# Crystals that contain strontium, density, effective electron mass and mean nearest-neighbour distance from calculation

For 8 crystals that contain strontium, the density, effective electron mass and mean nearest-neighbour distance given below were calculated with SCAN using VASP 6.6.1. Mean atomic mass is fixed by the formula and needs no calculation.

| crystal | density (g/cm³) | mean atomic mass (u) | electron mass (mₑ) | mean nearest-neighbour distance (Å) |
|---|---|---|---|---|
| SrTe (rock salt) | 4.7 | 107.61 | 0.36 | 3.35 |
| SrNbAsO6 (P312) | 4.8 | 39.05 | 0.71 | 1.94 |
| SrCaZr2O6 (P4/mmm) | 4.8 | 40.61 | 0.52 | 2.23 |
| SrZrAl2O6 (R32) | 5.4 | 32.88 | 1.41 | 1.95 |
| BaSrZr2O6 (Amm2) | 5.8 | 50.34 | 0.52 | 2.24 |
| BaSrZrHfO6 (P2/m) | 6.9 | 59.07 | 0.53 | 2.21 |
| BaSrHf2O6 (Fm-3m) | 8.0 | 67.79 | 0.48 | 2.23 |
| BaSrHf2O6 (P4/mmm) | 8.0 | 67.79 | 0.48 | 2.22 |

- The largest effective electron mass, 1.41 mₑ, belongs to SrZrAl2O6, the smallest, 0.36 mₑ, to SrTe.
- In most cases the mean atomic mass is lower where the effective electron mass is larger.
- The tendency does not hold for BaSrZrHfO6 and SrCaZr2O6: the effective electron mass of BaSrZrHfO6 is larger (0.53 mₑ against 0.52 mₑ), while its mean atomic mass is higher (59.07 u against 40.61 u).